**Crystals that contain caesium, calculated band gap and volume per atom**

The following table gives band gap and volume per atom for 9 crystals that contain caesium. These are calculated values, obtained with GPAW at the PBEsol level. Unlike the other columns, the mean atomic mass is fixed by the formula and not calculated.

| crystal | band gap (eV) | mean atomic mass (u) | volume per atom (Å³) |
|---|---|---|---|
| CsPbCl3 (Pnma) | 3.133 | 89 | 32.3 |
| CsRbAgBiF6 (F-43m) | 2.396 | 65 | 19.9 |
| CsPbBr2Cl (P4/mmm) | 1.397 | 107 | 38.7 |
| Cs2HgSe (Pm-3m) | 0.287 | 136 | 39.9 |
| CsKSn2Br6 (P4/mmm) | 0.222 | 89 | 38.3 |
| Cs4BrN (P-43m) | 0.000 | 104 | 66.0 |
| Cs2HgBiF6 (Fm-3m) | 0.000 | 79 | 21.9 |
| Cs4Sn3S3 (Fmm2) | 0.000 | 98 | 39.3 |
| Cs2AuAsCl6 (Fm-3m) | 0.000 | 75 | 27.3 |

The volume per atom ranges from 19.9 Å³ for CsRbAgBiF6 to 66.0 Å³ for Cs4BrN. The data suggest that the mean atomic mass is generally higher for crystals with a larger volume per atom. Cs4BrN and CsPbBr2Cl are an exception: the volume per atom of Cs4BrN is larger (66.0 Å³ against 38.7 Å³), but its mean atomic mass of 104 u is lower than that of CsPbBr2Cl (107 u). Cs2HgSe and Cs4Sn3S3 have nearly the same volume per atom (39.9 Å³ and 39.3 Å³) but clearly different mean atomic masses (136 u and 98 u).